## Calculated densities of states near the Fermi level of crystals that contain niobium

The table lists the densities of states near the Fermi level of 10 crystals that contain niobium, calculated with r2SCAN in VASP. Geometries were taken from a preceding PBE relaxation. The mean atomic mass column is obtained from composition alone, not from the calculations.

| crystal | structure | mean atomic mass (u) | DOS within 0.2 eV of the Fermi level (states/eV per atom) |
|---|---|---|---|
| NbPb2BiO6 | P4/mmm | 81.23 | 0.17 |
| Nb2CO | P3m1 | 53.46 | 0.23 |
| TiNbSi4 | F222 | 42.19 | 0.25 |
| TaNb3N4 | P3m1 | 64.46 | 0.25 |
| Nb2Mo2CN3 | P2/m | 53.97 | 0.26 |
| Nb2MoCN2 | P-6m2 | 53.63 | 0.30 |
| TiNbCN | R3m | 41.70 | 0.34 |
| Zr2Nb3C2N3 | I4mm | 52.72 | 0.36 |
| Nb2Se3 | P2_1/m | 84.55 | 0.46 |
| Nb6SiAs | Pm-3 | 82.56 | 0.93 |

The data give no consistent trend linking mean atomic mass to density of states near the Fermi level.

It is not established by these calculations that all listed crystals can be synthesised, and some of them exist only as models.